## Computed density, degree of spin polarisation near the Fermi level and mean nearest-neighbour distance for crystals of space group Pmm2

We tabulate the density, degree of spin polarisation near the Fermi level and mean nearest-neighbour distance for 12 crystals of space group Pmm2. Every entry was calculated. The method is PBEsol, and the program is VASP.

| crystal | density (g/cm³) | degree of spin polarisation (%) | mean nearest-neighbour distance (Å) |
|---|---|---|---|
| TiCr2MoN4 | 7.230 | 4.70 | 2.054 |
| TiFeCoNi | 7.849 | 56.17 | 2.485 |
| MnCoNi5Pd | 9.541 | 35.35 | 2.479 |
| CoNi2Cu2Rh | 9.920 | 57.93 | 2.461 |
| MnFeNi3Pd3 | 10.042 | 37.25 | 2.564 |
| Co6PdRu | 10.195 | 21.61 | 2.444 |
| CoAg3 | 10.432 | 71.79 | 2.729 |
| Co3Ni2Pd3 | 10.518 | 76.30 | 2.518 |
| DyZrHf2 | 10.975 | 63.18 | 3.137 |
| MnNi6Pt | 11.063 | 54.62 | 2.485 |
| Fe2Ni4PdPt | 11.331 | 61.17 | 2.503 |
| Fe2Ni3PdPt2 | 13.016 | 56.14 | 2.556 |

The degree of spin polarisation near the Fermi level ranges from 4.70 % to 76.30 %. The low end is TiCr2MoN4. The high end is Co3Ni2Pd3. Crystals with a larger mean nearest-neighbour distance mostly have a higher degree of spin polarisation near the Fermi level as well. This is a tendency, not a strict rule. MnFeNi3Pd3 and CoNi2Cu2Rh go against this tendency. MnFeNi3Pd3 has the larger mean nearest-neighbour distance, 2.564 Å against 2.461 Å. Yet its degree of spin polarisation near the Fermi level is lower, 37.25 % against 57.93 %.